**Calculated distance to the site's neighbours, maximum gap near the Fermi level and change in volume per atom for point defects in crystals that contain magnesium**

The table lists distance to the site's neighbours, maximum gap near the Fermi level and change in volume per atom for 11 point defects in crystals that contain magnesium. All values were calculated with PBEsol in VASP 6.6.1.

| crystal | crystal structure | defect | mean distance to neighbours (Å) | max. gap near the Fermi level (eV) | change in volume (%) |
|---|---|---|---|---|---|
| MgO | rock salt | Li-doped, cell of 32 atoms | 2.148 | 4.840 | -0.32 |
| MgSiO3 | R-3 | Bi-doped, cell of 40 atoms | 2.442 | 3.374 | 5.23 |
| MgTa2O6 | P4_2/mnm | Ti-doped, cell of 36 atoms | 1.966 | 2.754 | -0.63 |
| MgSnO3 | R-3 | Cd-doped, cell of 40 atoms | 2.282 | 2.252 | 1.95 |
| Mg2Zn2Se3S | P3m1 | N-doped, cell of 32 atoms | 2.011 | 1.790 | -3.22 |
| MgCdTe2 | P-4m2 | Ag-doped, cell of 32 atoms | 2.733 | 1.230 | -0.64 |
| MgZnO2 | P4/mmm | Cu-doped, cell of 32 atoms | 2.139 | 0.892 | 0.16 |
| MgHgS2 | P3m1 | 11.1% Ga | 2.313 | 0.766 | -0.44 |
| MgZn2CdO4 | Pm | Ga-doped, cell of 32 atoms | 1.891 | 0.743 | 0.47 |
| Mg3Pb3SeS5 | P3m1 | Bi-doped, cell of 48 atoms | 2.903 | 0.275 | -0.32 |
| MgMn2O4 | Fddd | Sn-doped, cell of 28 atoms | 2.065 | 0.260 | 2.83 |

4.840 eV for Li-doped MgO is the largest maximum gap near the Fermi level listed. The smallest is 0.260 eV, for Sn-doped MgMn2O4. Across these crystals, change in volume per atom does not follow maximum gap near the Fermi level in any clear way.